Crystals that contain titanium: density and mean nearest-neighbour distance

The following table collects the calculated density and mean nearest-neighbour distance of 8 crystals that contain titanium. The calculations were carried out in the unnamed plane-wave code at the r2SCAN+rVV10 level. The mean atomic mass given in the table is not a result of the calculations but follows directly from the chemical formula.

| crystal | structure | density (g/cm³) | mean atomic mass (u) | mean nearest-neighbour distance (Å) |
|---|---|---|---|---|
| Ba2CaTi4PbO12 | Fmm2 | 6.080 | 45 | 2.0264 |
| BaCaTi2O6 | Pmm2 | 5.051 | 37 | 2.0275 |
| BaTi2PbO6 | Pmm2 | 7.072 | 54 | 2.0295 |
| TiMoSe2S2 | P3m1 | 5.064 | 61 | 2.4591 |
| TiMoTeSeS2 | P3m1 | 5.446 | 69 | 2.4983 |
| TiMoTe2S2 | P3m1 | 5.720 | 77 | 2.5329 |
| TiAlCoRu | F-43m | 7.585 | 59 | 2.5560 |
| Ti3Te4 | R-3m | 6.011 | 93 | 2.7168 |

Crystals with a larger mean nearest-neighbour distance tend to have a higher mean atomic mass as well. Of TiAlCoRu and TiMoTeSeS2, it is TiAlCoRu that has the larger mean nearest-neighbour distance (2.5560 Å, against 2.4983 Å for TiMoTeSeS2). Its mean atomic mass, however, is lower: 59 u against 69 u. The mean nearest-neighbour distance ranges from 2.0264 Å for Ba2CaTi4PbO12 to 2.7168 Å for Ti3Te4.